For 6 crystals of space group C2/c that contain oxygen, we compute the formation energy and density with MACE-MPA-0+D3(BJ), using MACE, and collect the results in the table below. Unlike the other columns, the mean atomic mass is not a calculated result but follows from the formula.

```
crystal     formation energy (eV/atom)  density (g/cm³)  mean atomic mass (u)
LaTaO4                          -3.478            7.712                 63.98
YTaO4                           -3.481            7.438                 55.64
ScTaO4                          -3.360            7.227                 48.32
BaSrZrHfO6                      -3.544            6.799                 59.07
NaSbO2                          -1.728            4.857                 44.19
SI2O6                           -1.028            4.224                 42.43
```

At -1.028 eV/atom, the formation energy of SI2O6 is the highest formation energy in the table. The lowest formation energy belongs to BaSrZrHfO6, with -3.544 eV/atom. The formation energy and the mean atomic mass mostly move in opposite directions: a higher formation energy usually comes with a lower mean atomic mass. Compared with YTaO4, LaTaO4 goes against the trend. It has a higher formation energy, -3.478 eV/atom instead of -3.481 eV/atom, and still its mean atomic mass of 63.98 u is higher than the 55.64 u of YTaO4. The 3 crystals that contain tantalum have a mean formation energy of -3.440 eV/atom, while the others average -2.100 eV/atom.